For 6 crystals of space group Pna2_1 that contain oxygen, the table gives the lattice parameter b and effective electron mass that VASP yields at the PBEsol level.

```
crystal,b (Å),electron mass (mₑ)
NbPO4,4.93,0.866
LiNbO3,5.14,0.787
LiAlO2,6.28,0.461
AlCuO2,6.33,0.615
LiGaO2,6.37,0.399
SiO2,7.07,0.550
```

A larger effective electron mass tends to go with a smaller lattice parameter b in this set. One exception involves AlCuO2 and LiAlO2. The effective electron mass of AlCuO2 is larger (0.615 mₑ against 0.461 mₑ), but its lattice parameter b is larger (6.33 Å against 6.28 Å).